Using PBEsol in the unnamed plane-wave code, we calculated the Debye temperature and volume per atom of 18 crystals that contain zirconium, and the results are collected in the table below.

```
crystal,elastic Debye temperature (K),volume per atom (Å³)
ZrSi7C8 (Pm),849.5,11.01
ZrV2C3 (I4/mmm),825.6,10.17
ZrTiC2 (P-3m1),782.6,11.33
ZrNbC2 (Pmmn),749.6,11.80
Zr2NbC2N (P-3m1),731.0,11.83
ZrNbCN (I4_1md),714.9,11.48
ZrC (rock salt),709.7,12.72
Zr3CN2 (I4/mmm),708.1,12.11
ZrHfNb2N4 (P3m1),622.9,10.99
Ca3ZrHf2N6 (C2/m),618.7,12.83
Zr3Ta5N8 (Amm2),586.7,10.87
ScZrTaO6 (P4_2nm),566.4,12.07
ZrNi6Si4 (P-6m2),513.2,11.95
Zr3HfAl2C2 (P3m1),502.1,16.82
Zr2SnC (P6_3/mmc),442.5,17.59
Zr2RuC (P6_3/mmc),428.0,15.19
Zr3Si3N8 (P-6),381.2,13.50
ZrTaAl2 (P4/mmm),370.6,17.46
```

No crystal in the table has a volume per atom above that of Zr2SnC, which comes to 17.59 Å³, and none falls below that of ZrV2C3, at 10.17 Å³. As a loose trend, the Debye temperature is lower in those crystals whose volume per atom is larger. One pair that breaks the pattern is Zr2NbC2N and Zr3Ta5N8. Although Zr2NbC2N has a larger volume per atom (11.83 Å³, compared with 10.87 Å³ for Zr3Ta5N8), its Debye temperature is higher (731.0 K, compared with 586.7 K). ZrSi7C8 and ZrHfNb2N4 have almost the same volume per atom, 11.01 Å³ and 10.99 Å³, yet their Debye temperature differs clearly: 849.5 K against 622.9 K.

Calculations of this kind cannot tell us whether all of these crystals can actually be made, and some of them exist only on paper.